For 8 selenium-doped crystals, we calculated the distance to the site's neighbours and density of states near the Fermi level with PBEsol, using the unnamed code. The results are collected in the table below.

```
crystal  crystal structure                             defect  mean distance to neighbours (Å)  DOS within 0.4 eV of the Fermi level (states/eV per atom)
CsTe2O6               R-3m         Se-doped, cell of 36 atoms                             2.01                                                      0.027
Cu2GeS3               Imm2         Se-doped, cell of 30 atoms                             2.37                                                      0.149
Zr2CS             P6_3/mmc         Se-doped, cell of 32 atoms                             2.71                                                      0.219
Ir3S8                  R-3         Se-doped, cell of 33 atoms                             2.41                                                      0.293
CuTe                     –  Se-doped, sheet, cell of 32 atoms                             2.46                                                      0.331
Ta6C2N                P312         Se-doped, cell of 27 atoms                             2.39                                                      0.359
PdTe2            CdI2 type         Se-doped, cell of 54 atoms                             2.59                                                      0.473
Zr5Te4                I4/m         Se-doped, cell of 27 atoms                             2.80                                                      0.650
```

In general, the density of states near the Fermi level is higher where the distance to the site's neighbours is larger, with some exceptions. Se-doped Zr2CS runs against this trend. Its distance to the site's neighbours is larger than that of Se-doped Ta6C2N (2.71 Å against 2.39 Å), yet its density of states near the Fermi level is lower (0.219 states/eV per atom against 0.359 states/eV per atom). Of all entries, Se-doped Zr5Te4 shows the largest distance to the site's neighbours and Se-doped CsTe2O6 the smallest, at 2.80 Å and 2.01 Å respectively.